**Volume per atom, formation energy, maximum zone-centre phonon frequency without LO shift and minimum optical phonon frequency across crystals that contain zirconium**

For 9 crystals that contain zirconium, the volume per atom, formation energy, maximum zone-centre phonon frequency without LO shift and minimum optical phonon frequency given below were calculated at the MACE-MPA-0 level using MACE.

| crystal | volume per atom (Å³) | formation energy (eV/atom) | max. phonon at Γ, no LO shift (cm⁻¹) | min. optical phonon at Γ (cm⁻¹) |
|---|---|---|---|---|
| Zr2N2O (I4/mmm) | 18.3 | −2.073 | 686.12 | 130.90 |
| ZrNbSiGe (Pmmm) | 17.5 | −0.405 | 269.29 | −60.77 |
| Mg2ZrTiO6 (R3) | 11.3 | −3.159 | 666.48 | 186.49 |
| ZrHgS3 (R-3c) | 23.4 | −0.816 | 347.94 | −37.10 |
| BaSrZr2O6 (R3m) | 15.1 | −3.365 | 776.79 | −134.49 |
| Sr2ZrRuO6 (Pmm2) | 13.8 | −2.615 | 713.42 | −79.23 |
| ZrGe5Sn4 (R3m) | 29.3 | 0.135 | 233.52 | 17.85 |
| Zr3GeO8 (Amm2) | 11.5 | −2.963 | 741.71 | −40.43 |
| Zr4Ni4Si3Ge (Pm) | 15.3 | −0.881 | 362.71 | 88.44 |

The highest formation energy in the table belongs to ZrGe5Sn4 (0.135 eV/atom). The lowest belongs to BaSrZr2O6 (−3.365 eV/atom). As a rule, though not without exception, the crystals with a higher formation energy show a lower maximum zone-centre phonon frequency without LO shift. The tendency does not hold for Sr2ZrRuO6 and Mg2ZrTiO6. Although Sr2ZrRuO6 has a higher formation energy (−2.615 eV/atom, against −3.159 eV/atom for Mg2ZrTiO6), its maximum zone-centre phonon frequency without LO shift of 713.42 cm⁻¹ is higher than the 666.48 cm⁻¹ of Mg2ZrTiO6. Of the crystals listed, 5 contain oxygen. Their mean formation energy is −2.835 eV/atom, while that of the others is −0.492 eV/atom.

Imaginary phonon frequencies appear in the table as negative values. When one occurs, the structure cannot be regarded as stable in this form. These results do not indicate whether each crystal can actually be prepared. Some of the crystals exist only in calculations.